We calculated the c-axis product of resistivity and mean free path, mean nearest-neighbour distance and c-axis Drude plasma energy of 14 crystals of space group P3m1 with PBE+D3(BJ), using VASP 6.6.1. The results are listed below. No calculation is needed for the mean atomic mass, since the formula determines it.

| crystal | mean atomic mass (u) | c-axis product of resistivity and mean free path (×10⁻¹⁶ Ω m²) | mean nearest-neighbour distance (Å) | c-axis Drude plasma energy (eV) |
|---|---|---|---|---|
| TaMoTeS3 | 83 | 7655.5 | 2.4876 | 0.1 |
| HfMoTeS3 | 83 | 1149.3 | 2.5314 | 0.2 |
| Zr2Te2SeS | 91 | 404.9 | 2.7261 | 0.6 |
| TaMoSe3S | 91 | 297.8 | 2.5211 | 0.7 |
| Zr2TeSeS2 | 76 | 320.4 | 2.6312 | 0.7 |
| NbMoSeS3 | 61 | 143.2 | 2.4531 | 0.8 |
| VWSeS3 | 68 | 124.8 | 2.3972 | 1.1 |
| TaWSeS3 | 90 | 137.5 | 2.4578 | 1.2 |
| NbWSeS3 | 75 | 126.8 | 2.4567 | 1.2 |
| NbSnSeS3 | 64 | 69.4 | 2.5588 | 1.5 |
| PtTeS | 118 | 29.8 | 2.5427 | 2.7 |
| Pt2Te2SeS | 126 | 27.3 | 2.5770 | 3.1 |
| PdTeS | 89 | 16.5 | 2.5451 | 4.4 |
| Pd2Te2SeS | 97 | 16.6 | 2.5779 | 4.5 |

TaMoTeS3 has the largest c-axis product of resistivity and mean free path in the table, 7655.5 ×10⁻¹⁶ Ω m², and PdTeS has the smallest c-axis product of resistivity and mean free path, 16.5 ×10⁻¹⁶ Ω m². The c-axis Drude plasma energy and the c-axis product of resistivity and mean free path tend to move in opposite directions: a higher c-axis Drude plasma energy usually comes with a smaller c-axis product of resistivity and mean free path. TaWSeS3 and VWSeS3 run counter to this tendency. The c-axis Drude plasma energy of TaWSeS3 (1.2 eV) exceeds that of VWSeS3 (1.1 eV), whereas the c-axis product of resistivity and mean free path of TaWSeS3 (137.5 ×10⁻¹⁶ Ω m²) is larger than that of VWSeS3 (124.8 ×10⁻¹⁶ Ω m²). The 3 crystals that contain tantalum have a mean c-axis product of resistivity and mean free path of 2696.9 ×10⁻¹⁶ Ω m², the others a mean of 220.8 ×10⁻¹⁶ Ω m². The c-axis product of resistivity and mean free path increases at every step of the series VWSeS3 124.8 ×10⁻¹⁶ Ω m², NbWSeS3 126.8 ×10⁻¹⁶ Ω m², TaWSeS3 137.5 ×10⁻¹⁶ Ω m², where only one element changes down a group.